# Mean nearest-neighbour distance and formation energy of crystals of space group C2/m

Calculated mean nearest-neighbour distance and formation energy for 13 crystals of space group C2/m (r2SCAN, VASP). Whether every crystal here can be made is not something these calculations show. Some are purely on paper.

```
crystal	mean nearest-neighbour distance (Å)	formation energy (eV/atom)
TaNO	1.9471	-2.16
Ag2Sb8O21	2.0134	-1.26
HfTa3O8	2.0241	-3.04
Sc2O3	2.0385	-3.81
MgZn2SnO4	2.1182	-1.63
HfNb5N6	2.1835	-1.35
Ni2Cu5	2.4870	0.03
RbAu3S2	2.4872	-0.40
Al4CuRh	2.6118	-0.45
Ge6Te2SeS3	2.6168	-0.07
Ge7TeSe6	2.7642	-0.11
AlGaInTe3	2.9036	-0.29
SrCaCd4Sb4	2.9655	-0.61
```

Most crystals with a higher formation energy have a larger mean nearest-neighbour distance too, but the trend is not strict. The trend fails for Ni2Cu5 and SrCaCd4Sb4. Although the formation energy of Ni2Cu5 is higher (0.03 eV/atom, against -0.61 eV/atom), its mean nearest-neighbour distance is smaller, at 2.4870 Å against 2.9655 Å.